**Table of effective hole mass and effective electron mass for single layers that contain selenium**

The table lists the effective hole mass and effective electron mass of 7 single layers that contain selenium, all calculated with PBEsol in GPAW 26.7.0.

| crystal | hole mass (mₑ) | electron mass (mₑ) |
|---|---|---|
| Al3GaIn2Te2Se4 | 2.07 | 0.48 |
| Sn4SeS7 | 0.47 | 0.36 |
| As2Se3 | 0.36 | 0.92 |
| Ga8Te2Se5S | 0.31 | 0.18 |
| Al3In3Te2Se4 | 0.26 | 0.24 |
| B2SeC | 0.25 | 0.42 |
| Al4Te2SeS | 0.21 | 0.44 |

As2Se3 has the largest effective electron mass in the table, 0.92 mₑ, and Ga8Te2Se5S has the smallest, at 0.18 mₑ. Knowing the effective hole mass of a crystal here says little about its effective electron mass. The 4 crystals that contain tellurium have a mean effective electron mass of 0.33 mₑ, the others one of 0.57 mₑ.